### Effective hole mass, effective electron mass and band gap of crystals of four elements

The table below lists the effective hole mass, effective electron mass and band gap of 8 crystals of four elements, all calculated with mBEEF in VASP 6.6.1. All crystal structures were first relaxed with HSE06, and the calculations were then done on those structures.

```
crystal,structure,hole mass (mₑ),electron mass (mₑ),band gap (eV)
GaInAg2O4,P2/m,0.75,0.319,0.73
Zn2Cd2SeS3,R3m,0.41,0.176,1.90
ZnHg2PbS4,R3m,0.39,0.184,0.88
ZnHg2PbSe4,R3m,0.29,0.099,0.39
Mg2Ge2SbAs3,C2,0.18,0.103,1.01
MgGeSbAs,I2_12_12_1,0.16,0.088,0.79
ZnSnAsP,I2_12_12_1,0.15,0.058,0.75
Mg2Ge2Sb3As,C2,0.14,0.080,0.75
```

If we sort by effective hole mass, GaInAg2O4 comes out on top with 0.75 mₑ and Mg2Ge2Sb3As ends up last with 0.14 mₑ. Now compare effective electron mass with effective hole mass. On the whole, the crystals with a larger effective electron mass are also the ones whose effective hole mass is larger. An exception appears with ZnHg2PbS4 and Zn2Cd2SeS3. Although ZnHg2PbS4 has the larger effective electron mass (0.184 mₑ against 0.176 mₑ), its effective hole mass of 0.39 mₑ is smaller than the 0.41 mₑ of Zn2Cd2SeS3. The mean effective hole mass is 0.16 mₑ for the 4 crystals that contain arsenic and 0.46 mₑ for those that do not.